### Calculated mean nearest-neighbour distance and surface energy of films with (110) faces

For 12 films with (110) faces I computed mean nearest-neighbour distance and surface energy at the PET-MAD-S 1.6+D3(BJ) level in UPET. The table gives the values.

```
crystal,crystal structure,film,mean nearest-neighbour distance (Å),surface energy (J/m²)
InP(110),zinc blende,12.4 Å,2.5217,0.9
AgCl(110),rock salt,9.6 Å,2.6979,0.6
NbP(110),I4_1md,3.5 Å,2.4708,2.5
TiPtGe(110),half-Heusler,8.4 Å,2.5119,2.4
ZrGeTe4(110),Cmc2_1,7.7 Å,2.7243,0.8
CuInS2(110),I-42d,3.9 Å,2.3038,0.6
CuI(110),zinc blende,4.2 Å,2.5092,0.3
TiO2(110),P4_2/mnm,12.9 Å,1.8617,0.9
AlAs(110),zinc blende,10.1 Å,2.4297,1.0
TaP(110),I4_1md,5.9 Å,2.4510,2.7
GaAs(110),zinc blende,22.0 Å,2.4349,0.8
InN(110),zinc blende,3.5 Å,2.0422,1.4
```

Within this set, the mean nearest-neighbour distance does not follow the surface energy in any recognizable manner. I find the largest mean nearest-neighbour distance for ZrGeTe4(110) (2.7243 Å) and the smallest for TiO2(110) (1.8617 Å).